### Table of mean nearest-neighbour distance and surface energy for films with (100) faces that contain platinum

The data set covers 10 films with (100) faces that contain platinum. Their mean nearest-neighbour distance and surface energy are computed values, from EAM calculations run in LAMMPS.

| crystal | crystal structure | film | mean nearest-neighbour distance (Å) | surface energy (J/m²) |
|---|---|---|---|---|
| FeNi2Pd2Pt(100) | C2 | 6.5 Å | 2.5514 | 1.76 |
| MgPd2Pt5(100) | I4/mmm | 5.8 Å | 2.6843 | 1.75 |
| Pd2Pt3(100) | C2/m | 4.0 Å | 2.6693 | 2.19 |
| CoNiPt(100) | P4/nmm | 6.6 Å | 2.4794 | 2.56 |
| Co2NiPt3(100) | C2/m | 13.1 Å | 2.5735 | 2.32 |
| TaPt3(100) | Pmmn | 9.1 Å | 2.6766 | 1.81 |
| CuAu2Pt3(100) | C2/m | 8.6 Å | 2.6378 | 1.88 |
| Fe2PdPt(100) | I4/mmm | 3.8 Å | 2.5480 | 2.19 |
| Co4NiPt2(100) | C2/m | 8.5 Å | 2.4971 | 2.43 |
| PdPt(100) | P4/nmm | 5.5 Å | 2.6436 | 2.11 |

Of the crystals listed, MgPd2Pt5(100) has the lowest surface energy (1.75 J/m²) and CoNiPt(100) the highest (2.56 J/m²). As a rule, though not without exception, a higher surface energy is accompanied by a smaller mean nearest-neighbour distance in this set. The trend does not hold for Pd2Pt3(100) and FeNi2Pd2Pt(100). Although Pd2Pt3(100) has the higher surface energy of the two (2.19 J/m² versus 1.76 J/m²), its mean nearest-neighbour distance of 2.6693 Å is larger than that of FeNi2Pd2Pt(100) (2.5514 Å). Averaged over the 3 entries that contain cobalt, the surface energy is 2.44 J/m², compared with 1.96 J/m² for the rest.